# Crystals of three elements and their maximum atomic spin moments

The table lists 9 crystals of three elements together with their maximum atomic spin moments, as calculated with r2SCAN in VASP 6.6.1. Before these calculations, we relaxed all structures with PBEsol. The mean atomic mass needs no calculation, since the formula fixes it.

```
crystal         structure  mean atomic mass (u)  max. spin moment of an atom (μB)
TiVO4             P-42_1m                    27                               1.0
LiCrS2               C2/m                    31                               2.9
NdIO               P4/nmm                    96                               2.7
RbMnF3   cubic perovskite                    39                               4.6
MnCu2Sn              Cmcm                    75                               3.8
YFePt4              P-6m2                   154                               3.2
CrCuS2                R3m                    45                               3.0
NaFeF3               Cmcm                    27                               3.7
Fe4Te3S              Pmm2                    80                               2.6
```

RbMnF3 comes out on top for maximum atomic spin moment with 4.6 μB, while TiVO4 sits at the bottom with 1.0 μB. Put side by side, the mean atomic mass and maximum atomic spin moment values show no clear pattern.